## Results for crystals that contain sulfur: density of states near the Fermi level, degree of spin polarisation near the Fermi level and net spin moment per atom

The table below lists the density of states near the Fermi level, degree of spin polarisation near the Fermi level and net spin moment per atom of 7 crystals that contain sulfur, which I calculated with RPBE in GPAW 26.7.0. The crystal structures had been relaxed with rev-vdW-DF2 before these calculations. The mean atomic mass did not need a calculation and simply followed from the chemical formula.

\begin{tabular}{lrrrrr}
\hline
crystal & structure & DOS within 0.2 eV of the Fermi level (states/eV per atom) & degree of spin polarisation (\%) & mean atomic mass (u) & net moment per atom (μB) \\
\hline
VPtS4 & P2/m & 0.41 & 78.6 & 62.4 & 0.2 \\
CrPtS4 & P2/m & 0.43 & 39.2 & 62.6 & 0.4 \\
ReGeSe2S2 & P3m1 & 0.55 & 62.5 & 80.2 & 0.1 \\
PdReSe2S2 & P3m1 & 0.54 & 76.2 & 85.8 & 0.1 \\
ReSnS4 & P3m1 & 0.41 & 76.7 & 72.2 & 0.1 \\
MnGeSeS & Pmn2\_1 & 0.12 & 5.6 & 59.6 & 1.2 \\
ReSnSeS3 & P3m1 & 0.40 & 63.9 & 80.0 & 0.1 \\
\hline
\end{tabular}

Of all the crystals in the table, ReGeSe2S2 came out with the highest density of states near the Fermi level, 0.55 states/eV per atom, while MnGeSeS came out with the lowest density of states near the Fermi level, 0.12 states/eV per atom. Crystals with a higher mean atomic mass mostly had a higher density of states near the Fermi level as well. ReSnSeS3 and CrPtS4 did not fit this. The mean atomic mass of ReSnSeS3 was higher (80.0 u against 62.6 u), but its density of states near the Fermi level was lower, 0.40 states/eV per atom against 0.43 states/eV per atom. Whether all of these crystals can be made was not something the calculations could show, and a few exist only on paper.